# Results for lutetium-doped crystals: distance to the site's neighbours and substitution energy

The table lists 8 lutetium-doped crystals with their distance to the site's neighbours and substitution energy. All values were calculated with r2SCAN in VASP.

```
crystal	crystal structure	defect	mean distance to neighbours (Å)	substitution energy (eV)
YC2	I4/mmm	Lu-doped, cell of 24 atoms	2.60	0.229
SrTiO3	I4/mcm	Lu-doped, cell of 40 atoms	2.13	2.691
CdSe	wurtzite	Lu-doped, cell of 36 atoms	2.68	-1.474
YAl2	cubic Laves	Lu-doped, cell of 24 atoms	3.27	0.168
Cu2ZnSnSe4	I-4	Lu-doped, cell of 32 atoms	2.66	-2.768
CaWO4	I4_1/a	Lu-doped, cell of 24 atoms	2.33	0.257
SnS2	I4_1/amd	Lu-doped, cell of 24 atoms	2.68	-2.789
SrO	rock salt	Lu-doped, cell of 32 atoms	2.34	0.258
```

Among these crystals, the substitution energy of Lu-doped SrTiO3 is highest, namely 2.691 eV. That of Lu-doped SnS2 is lowest, namely -2.789 eV. The distance to the site's neighbours and the substitution energy tend to move in opposite directions. Where the distance to the site's neighbours is larger, the substitution energy is mostly lower. Not every pair follows this. Lu-doped YAl2 has a distance to the site's neighbours of 3.27 Å, and Lu-doped Cu2ZnSnSe4 one of 2.66 Å. The substitution energy of Lu-doped YAl2 is higher, however, at 0.168 eV compared with -2.768 eV. Consider the 3 crystals that contain oxygen. Their mean substitution energy is 1.069 eV. The remaining crystals average -1.327 eV.

We treat neutral defects only. The energies assume that atoms are exchanged with the pure elements.